# Calculated Poisson's ratio, formation energy, product of resistivity and mean free path and elastic constant C33 of crystals that contain niobium

Using the unnamed code with PBEsol, we computed the Poisson's ratio, formation energy, product of resistivity and mean free path and elastic constant C33 of 13 crystals that contain niobium, and the table reports the results.

```
crystal	structure	Poisson's ratio	formation energy (eV/atom)	resistivity × mean free path (×10⁻¹⁶ Ω m²)	C33 (GPa)
NbAlCuAg	P4mm	0.308	-0.1151	14.27	186
NbAlCoCu	P4mm	0.295	-0.2688	11.37	251
Nb3AlCu2	P4/mmm	0.323	-0.0646	9.92	255
NbMoSi	P3m1	0.385	0.0467	8.24	259
TaNbMo	P3m1	0.365	-0.0849	5.75	259
NbGaRhRu	P4mm	0.349	-0.4603	10.58	284
TiNbPtRu	P4mm	0.346	-0.5986	18.34	339
NbRuMo2	P4/mmm	0.340	0.0496	6.91	363
TaNbN	P3m1	0.290	-0.9476	10.27	447
NbMo3	P4/mmm	0.310	-0.0854	7.49	460
HfTiNbN3	I4mm	0.262	-1.6482	7.16	551
Ta2NbN3	P-6	0.252	-1.3365	33.19	683
NbW2CN2	P3m1	0.253	-0.5691	13.02	778
```

Of all entries, NbRuMo2 shows the highest formation energy and HfTiNbN3 the lowest, at 0.0496 eV/atom and -1.6482 eV/atom respectively. A higher Poisson's ratio is mostly accompanied by a higher formation energy in this set, though not in every case. An example that departs from the trend is TiNbPtRu. Its Poisson's ratio of 0.346 lies above the 0.308 of NbAlCuAg, yet its formation energy is lower: -0.5986 eV/atom against -0.1151 eV/atom. Averaged over the 4 crystals that contain nitrogen, the formation energy is -1.1254 eV/atom. For the remaining crystals, the average is -0.1757 eV/atom.